Computed net spin moments per atom for crystals that contain tantalum

Below are calculated values for 8 crystals that contain tantalum. The table gives the net spin moments per atom, computed with HSE06 in the unnamed code. The crystal structures were relaxed beforehand with another method, PBEsol. The mean atomic mass comes from the formula, not from the calculations.

```
crystal        structure  net moment per atom (μB)  mean atomic mass (u)
Ti2Ta3N5           P-6m2                      0.19                    71
Ba2TaRuO6          Fm-3m                      0.10                    65
Ta5Cr5N12           P321                      0.52                    61
Ta5V5N12            P321                      0.10                    60
Hf2TiTaO8             Pm                      0.08                    59
KLaTaFeO6           P4mm                      0.50                    51
TaCrO4            Pmn2_1                      0.50                    49
Hf2Ti4TaNbO16       Imm2                      0.08                    45
```

Of the crystals in the table, 3 contain titanium. They average 0.12 μB in net spin moment per atom. The remaining crystals average 0.34 μB. The mean atomic mass does not follow the net spin moment per atom in any clear way here.